Calculated with MACE-MPA-0 in MACE: maximum shift of a host atom and outward shift of the neighbours of 8 point defects in crystals that contain tantalum.

```
crystal    crystal structure                                      defect  max. shift of a host atom (Å)  mean outward shift of neighbours (Å)
Ta2CoO6             P4_2/mnm   O vacancy (site 1 of 2), cell of 35 atoms                           0.29                                   0.3
Y2TaNbO8                  P2   O vacancy (site 2 of 4), cell of 23 atoms                           0.19                                   0.2
Lu2TaNbO8                 P2   O vacancy (site 4 of 4), cell of 23 atoms                           0.16                                   0.1
Ta2NbVO8                Cmm2   O vacancy (site 2 of 4), cell of 23 atoms                           0.20                                   0.1
TaVC2               I4_1/amd          Ta-on-V antisite, cell of 32 atoms                           0.05                                   0.0
TaNbCN                  P3m1           N-on-C antisite, cell of 36 atoms                           0.02                                   0.0
Ta3Al5                P4/mmm  Ta vacancy (site 1 of 3), cell of 31 atoms                           0.14                                   0.0
ZrTaC2                P4/mmm         Ta-on-Zr antisite, cell of 32 atoms                           0.05                                   0.0
```

Of all entries, the O vacancy in Ta2CoO6 shows the largest maximum shift of a host atom (0.29 Å) and the N-on-C antisite in TaNbCN the smallest (0.02 Å). Mostly, the outward shift of the neighbours is larger in crystals whose maximum shift of a host atom is larger.

Against the trend, the O vacancy in Ta2NbVO8 has a larger maximum shift of a host atom than the O vacancy in Y2TaNbO8, 0.20 Å against 0.19 Å, and an outward shift of the neighbours that is smaller, 0.1 Å against 0.2 Å. Split the table into the 3 crystals that contain carbon and the rest. The mean maximum shift of a host atom is 0.04 Å in the first group and 0.20 Å in the second.